For 6 films with (010) faces, the table gives the electron affinity, band gap and ionisation energy as PBE calculations in GPAW yield them. The structures we use had previously been relaxed with a different method, LDA.

| crystal | crystal structure | film | electron affinity (eV) | band gap (eV) | ionisation energy (eV) |
|---|---|---|---|---|---|
| Al2Ga3P5(010) | Cm | 3.8 Å | 3.759 | 2.0 | 5.76 |
| Ta2O5(010) | Cmmm | 19.4 Å | 4.567 | 1.0 | 5.55 |
| Mg2CdHg2Te3S2(010) | Cm | 6.5 Å | 3.740 | 1.7 | 5.48 |
| ZnCd2Te2Se(010) | Imm2 | 6.5 Å | 3.777 | 1.3 | 5.06 |
| GaIn2AsP2(010) | Imm2 | 18.3 Å | 4.000 | 1.0 | 4.96 |
| Ge2Sb2Se5(010) | Cm | 11.2 Å | 3.776 | 0.5 | 4.29 |

Al2Ga3P5(010) has the largest band gap in the table, 2.0 eV, and Ge2Sb2Se5(010) the smallest, 0.5 eV. The band gap and the ionisation energy mostly rise together in this table. ZnCd2Te2Se(010) and Ta2O5(010) run against this trend: ZnCd2Te2Se(010) has the larger band gap (1.3 eV against 1.0 eV), yet its ionisation energy is lower, 5.06 eV against 5.55 eV.